**Crystals that contain aluminium: maximum zone-centre phonon frequency without LO shift, shear modulus and Grüneisen parameter**

The following table gathers 9 crystals that contain aluminium, together with their maximum zone-centre phonon frequency without LO shift, shear modulus and Grüneisen parameter as calculated at the PET-OMAD-S level in UPET 0.3.1.

| crystal | structure | max. phonon at Γ, no LO shift (cm⁻¹) | shear modulus (GPa) | Grüneisen parameter at 300 K |
|---|---|---|---|---|
| Al2GaSb2P | P3m1 | 404.81 | 29.7 | 0.5 |
| Al4Sb3As | P3m1 | 344.28 | 29.2 | 0.3 |
| Al3Mo2 | I4/mmm | 374.21 | 58.6 | 1.5 |
| AlWB | Cmcm | 742.61 | 148.8 | 1.6 |
| AlGa2P3 | P3m1 | 431.84 | 44.0 | 0.5 |
| ScAl | CsCl type | 292.52 | 43.7 | 1.5 |
| AlNi | R-3m | 338.80 | 60.8 | 1.8 |
| AlBAs2 | R3m | 623.71 | 49.5 | 0.7 |
| Al3InSb4 | P-43m | 316.01 | 26.4 | 1.0 |

As for the shear modulus, the two ends of the range are marked by AlWB with 148.8 GPa and by Al3InSb4 with 26.4 GPa. If you plot the shear modulus against the Grüneisen parameter, most points follow a rising trend, so a larger Grüneisen parameter usually means a higher shear modulus. You can see an exception in Al3InSb4 and AlGa2P3: Al3InSb4 has the larger Grüneisen parameter of the two, 1.0 compared with 0.5, and still its shear modulus (26.4 GPa) is lower than that of AlGa2P3 (44.0 GPa). You will find one more exception when you look at ScAl and AlBAs2: the Grüneisen parameter of ScAl is larger, 1.5 against 0.7, while its shear modulus is still lower, 43.7 GPa compared with 49.5 GPa. The 3 crystals that contain antimony have a mean shear modulus of 28.4 GPa, while the others average 67.6 GPa.